Using PBE+D3(BJ) within GPAW 26.7.0, we calculated the lattice parameter a, density and formation energy of 10 crystals of space group P3m1. The results are collected in the table.

```
crystal       a (Å)  density (g/cm³)  formation energy (eV/atom)
TiWSe3S        3.31             7.04                       −0.84
GaAuSeS        4.10             6.57                       −0.25
TiMo3Te4Se4    3.41             7.29                       −0.54
Zr2TeSe2S      3.66             5.63                       −1.17
Al3Ga5Se6S2    3.72             4.21                       −0.63
NbMo3Se4S4     3.25             6.08                       −0.88
Bi8TeSe3       4.23             9.10                       −0.15
NbFeW2S8       3.19             6.18                       −0.87
AlGa2InTe4     4.12             5.26                       −0.29
TaMo2SnSe4S4   3.34             6.49                       −0.65
```

Of all entries, Bi8TeSe3 shows the largest lattice parameter a, 4.23 Å, whereas the lattice parameter a of NbFeW2S8, 3.19 Å, is the smallest. Crystals with a larger lattice parameter a tend to have a higher formation energy.

This tendency is not without exceptions. Although Zr2TeSe2S has the larger lattice parameter a (3.66 Å against 3.31 Å for TiWSe3S), its formation energy of −1.17 eV/atom is lower than that of TiWSe3S, −0.84 eV/atom. Separating the 3 crystals that contain gallium from the rest gives mean lattice parameter a values of 3.98 Å and 3.48 Å, respectively. The present calculations do not address whether each of these crystals can be prepared, and certain of them are purely hypothetical.